**Table of work function, density of states near the Fermi level and surface energy for films that contain carbon**

We calculate the work function, density of states near the Fermi level and surface energy of 10 films that contain carbon with LDA, using VASP 6.6.1, and collect the results in the table below.

```
crystal        crystal structure    film  work function (eV)  DOS within 0.2 eV of the Fermi level (states/eV per atom)  surface energy (J/m²)
ZrHfC(100)                Pmn2_1  10.0 Å               3.361                                                      0.711                   2.77
TaMoC2(11-20)              P-6m2   8.8 Å               4.355                                                      0.554                   3.48
NbWCN(010)                    Cm   7.3 Å               4.529                                                      0.540                   3.77
Ti6C5N(010)                 C2/m   4.5 Å               4.351                                                      0.520                   4.30
TaNbC2(11-20)              P-6m2   7.3 Å               4.389                                                      0.516                   2.69
LuNi2B2C(100)             I4/mmm   3.4 Å               4.837                                                      0.500                   2.61
Hf4CN2(100)               I4/mmm  11.2 Å               3.234                                                      0.487                   2.01
HfC(110)               rock salt   4.9 Å               3.949                                                      0.486                   4.18
ScZr2C3(001)              I4/mmm  13.8 Å               4.655                                                      0.443                   2.01
RbC8(10-10)               P6/mmm  17.1 Å               3.310                                                      0.432                   3.01
```

Knowing the surface energy of a crystal here tells you little about its work function. The work function ranges from 3.234 eV for Hf4CN2(100) up to 4.837 eV for LuNi2B2C(100). The mean work function is 3.515 eV for the 3 crystals that contain hafnium and 4.347 eV for the rest.